Results for crystals of three elements: minimum direct gap, longitudinal speed of sound, mean nearest-neighbour distance and transverse speed of sound

I used GPAW with WC to calculate the minimum direct gap, longitudinal speed of sound, mean nearest-neighbour distance and transverse speed of sound for 17 crystals of three elements. The table gives the values I obtained.

| crystal | minimum direct gap (eV) | longitudinal speed of sound (km/s) | mean nearest-neighbour distance (Å) | transverse speed of sound (km/s) |
|---|---|---|---|---|
| HfInAu (half-Heusler) | 0.76 | 4.0 | 2.77 | 2.146 |
| TiInAu (half-Heusler) | 0.76 | 4.3 | 2.71 | 2.164 |
| Cu2CN2 (I4/mmm) | 1.27 | 5.7 | 1.58 | 2.306 |
| ScNiBi (half-Heusler) | 1.07 | 4.5 | 2.67 | 2.608 |
| ScPdP (half-Heusler) | 1.12 | 5.7 | 2.57 | 2.704 |
| HfNiGe (half-Heusler) | 1.22 | 5.1 | 2.51 | 2.905 |
| Ga4As3P (Amm2) | 0.59 | 5.2 | 2.42 | 2.969 |
| ZrSiO4 (F-43m) | 5.15 | 7.8 | 1.69 | 3.035 |
| ZrNiSn (half-Heusler) | 0.89 | 5.5 | 2.63 | 3.156 |
| ScNiSb (half-Heusler) | 1.30 | 5.6 | 2.61 | 3.267 |
| ZrCoAs (half-Heusler) | 1.96 | 6.1 | 2.50 | 3.379 |
| Al4As3P (Amm2) | 1.29 | 6.2 | 2.42 | 3.476 |
| ZrCoP (half-Heusler) | 2.03 | 6.7 | 2.45 | 3.661 |
| TiSiO4 (F-43m) | 4.33 | 9.0 | 1.66 | 3.697 |
| ScNiP (half-Heusler) | 1.37 | 7.0 | 2.43 | 3.901 |
| KTaO3 (cubic perovskite) | 2.73 | 7.3 | 2.16 | 4.281 |
| GaB3P4 (P-43m) | 0.23 | 9.1 | 2.05 | 5.612 |

Crystals with a higher transverse speed of sound mostly have a higher longitudinal speed of sound as well, though this is a tendency and not a strict rule. For Al4As3P and ZrSiO4, the relation is reversed. The transverse speed of sound of Al4As3P is higher (3.476 km/s against 3.035 km/s), but its longitudinal speed of sound is lower (6.2 km/s against 7.8 km/s). I found the highest longitudinal speed of sound for GaB3P4, at 9.1 km/s, while the lowest belongs to HfInAu, at 4.0 km/s.